Here 7 point defects in crystals that contain tin are set side by side by their density of states near the Fermi level, change in volume per atom, substitution energy and distance to the site's neighbours. Every value was computed with r2SCAN using the unnamed plane-wave code.

```
crystal     crystal structure                      defect  DOS within 0.4 eV of the Fermi level (states/eV per atom)  change in volume (%)  substitution energy (eV)  mean distance to neighbours (Å)
GeSn2C                     Cm  Ga-doped, cell of 36 atoms                                                        0.1                −1.558                      −0.7                           2.0371
LaNiAuSn2                Cmme  As-doped, cell of 30 atoms                                                        0.4                −1.104                      −0.3                           2.6661
NaLiSn4As4               P2/m  Sb-doped, cell of 30 atoms                                                        0.2                 0.083                      −0.1                           2.6705
InNi3Sn2               P6/mmm  Ga-doped, cell of 36 atoms                                                        0.4                −0.842                       0.0                           2.5450
Ir5Sn7                   I4mm  Sb-doped, cell of 36 atoms                                                        0.3                 0.176                       0.1                           2.9957
CuAu2Sn3                P-3m1  As-doped, cell of 36 atoms                                                        0.3                −0.615                       0.5                           2.7214
Pd9Sn2Bi               P4/mmm  Pb-doped, cell of 24 atoms                                                        0.3                 0.883                       0.7                           2.8680
```

At one end of the range stands Sb-doped Ir5Sn7, whose distance to the site's neighbours of 2.9957 Å is the largest here. At the other end is Ga-doped GeSn2C, with 2.0371 Å. In most cases, the crystals with the larger distance to the site's neighbours are also the ones with the larger change in volume per atom. Not every crystal follows suit. Although As-doped LaNiAuSn2 exceeds Ga-doped InNi3Sn2 in distance to the site's neighbours, with 2.6661 Å against 2.5450 Å, its change in volume per atom of −1.104 % is smaller than that of Ga-doped InNi3Sn2, which is −0.842 %. A near tie in distance to the site's neighbours (2.6661 Å for As-doped LaNiAuSn2, 2.6705 Å for Sb-doped NaLiSn4As4) does not carry over to the change in volume per atom, which is −1.104 % for As-doped LaNiAuSn2 and 0.083 % for Sb-doped NaLiSn4As4. The defects considered here are neutral, and their energies refer to atoms exchanged with the pure elements.